VASP calculations with rSCAN give the formation energies listed here for 8 crystals that contain molybdenum. The mean atomic mass is not a calculated result. It follows from the formula.

| crystal | structure | mean atomic mass (u) | formation energy (eV/atom) |
|---|---|---|---|
| IrMo | WC type | 144.1 | -0.210 |
| TiNiWMo | F-43m | 96.6 | -0.026 |
| WMoSiC | P3m1 | 80.0 | -0.050 |
| TaMoN2 | P6_3/mmc | 76.2 | -0.816 |
| WMo2Si6 | C222 | 60.5 | -0.368 |
| TiMoN2 | Pmm2 | 43.0 | -1.284 |
| Al5Mo | P6_322 | 38.5 | -0.276 |
| AlMoN2 | P3m1 | 37.7 | -0.816 |

The formation energy and the mean atomic mass tend to rise together: a higher formation energy mostly comes with a higher mean atomic mass. Al5Mo does not fit this trend. Its formation energy is higher than that of TaMoN2 (-0.276 eV/atom against -0.816 eV/atom), yet its mean atomic mass is lower (38.5 u against 76.2 u). Of all crystals here, TiNiWMo has the highest formation energy and TiMoN2 the lowest.